## Calculated density and volume per atom of crystals of three elements

Below are the density and volume per atom of 13 crystals of three elements, obtained from PBE calculations in VASP. The mean atomic mass requires no calculation, since the formula alone fixes it.

| crystal | mean atomic mass (u) | density (g/cm³) | volume per atom (Å³) |
|---|---|---|---|
| ZrPdTe3 (P2_1/m) | 116.09 | 7.3 | 26.5 |
| Sn2TeS (P-6m2) | 99.27 | 5.6 | 29.2 |
| Nb2SnSe (P-6m2) | 95.87 | 8.2 | 19.3 |
| Mn2Te3S (Cmmm) | 87.46 | 5.2 | 27.9 |
| Sc2GeTe2 (P-6m2) | 83.55 | 3.6 | 38.4 |
| Be3CdTe4 (P1) | 81.23 | 5.2 | 25.8 |
| Lu2Al3S (P6/mmm) | 77.16 | 5.7 | 22.5 |
| Al3BSb2 (Cmc2_1) | 55.88 | 3.9 | 23.8 |
| Zr2TiB2 (I4/mmm) | 50.39 | 4.9 | 16.9 |
| AlB2As3 (P-3m1) | 45.56 | 5.1 | 14.9 |
| Mg3Zn2O (P6_3/mmc) | 36.61 | 3.6 | 16.7 |
| GaAl3N4 (Cmmm) | 25.84 | 4.9 | 8.8 |
| ScAl3N3 (P-6m2) | 23.99 | 2.7 | 14.7 |

Ordered by mean atomic mass, the crystals fall roughly into the same order of volume per atom. Compared with Sc2GeTe2, ZrPdTe3 has a higher mean atomic mass (116.09 u against 83.55 u) but a smaller volume per atom (26.5 Å³ against 38.4 Å³), contrary to the trend.